Listed in the table are the band gap, electron affinity and ionisation energy of 6 films with (100) faces that contain oxygen, computed with PW91 using the SIESTA code. The structures themselves come from an earlier relaxation with PBE, not from the method used for the properties.

| crystal | crystal structure | film | band gap (eV) | electron affinity (eV) | ionisation energy (eV) |
|---|---|---|---|---|---|
| CsClO3(100) | Pmn2_1 | 6.6 Å | 5.6 | 0.5 | 6.044 |
| LaAlO3(100) | I4/mcm | 5.4 Å | 3.7 | 1.9 | 5.644 |
| Mg5ZnO6(100) | C2/m | 4.5 Å | 0.6 | 3.1 | 3.614 |
| HfO2(100) | Pca2_1 | 5.3 Å | 4.0 | 3.1 | 7.098 |
| Ga2O3(100) | C2/m | 6.1 Å | 2.0 | 5.1 | 7.094 |
| HfGeO4(100) | Cmmm | 13.2 Å | 0.9 | 6.9 | 7.792 |

CsClO3(100) stands out with the largest band gap in the table (5.6 eV), while the smallest band gap belongs to Mg5ZnO6(100) (0.6 eV). A larger band gap and a smaller electron affinity tend to go together in these crystals, even if not every crystal fits the pattern. Not every pair follows this pattern. Compare Ga2O3(100) and Mg5ZnO6(100): Ga2O3(100) has the larger band gap, 2.0 eV to 0.6 eV, and still its electron affinity, 5.1 eV, is larger than the 3.1 eV of Mg5ZnO6(100).